Screening of crystals of three elements by mean nearest-neighbour distance and density

Using SIESTA 5.4.2 with optB88-vdW, we computed the mean nearest-neighbour distance and density for a set of 16 crystals of three elements, listed in the table that follows.

| crystal | mean nearest-neighbour distance (Å) | density (g/cm³) |
|---|---|---|
| Ga4Se3S (P3m1) | 2.4750 | 4.5 |
| Ga2BiI (P-6m2) | 2.8414 | 5.6 |
| NaMgGe (P4/nmm) | 2.9065 | 2.8 |
| SiPbP2 (P3m1) | 2.3939 | 4.6 |
| BePt2Si (Heusler) | 2.5825 | 13.4 |
| NbMoO5 (I4mm) | 1.8823 | 3.4 |
| HfSiO4 (Cmmm) | 1.8668 | 7.2 |
| CuAuSn2 (P3m1) | 2.7017 | 9.5 |
| Mg5ZnO6 (P31m) | 1.9956 | 3.2 |
| RuMoN2 (R-3m) | 2.1664 | 9.2 |
| ZrTiO4 (Cmmm) | 2.0024 | 4.8 |
| TiIrSb (half-Heusler) | 2.6813 | 10.1 |
| SiSnC2 (P-4m2) | 2.0130 | 5.3 |
| CdSbS3 (C2/m) | 2.4893 | 4.4 |
| ZnIn2S4 (P6_3mc) | 2.4904 | 4.2 |
| Mg14AlSb (P-6m2) | 3.1098 | 2.3 |

Sorting by mean nearest-neighbour distance leaves the density without a clear pattern. For the 3 entries that contain magnesium, the mean density comes to 2.8 g/cm³, while the remaining crystals average 6.6 g/cm³.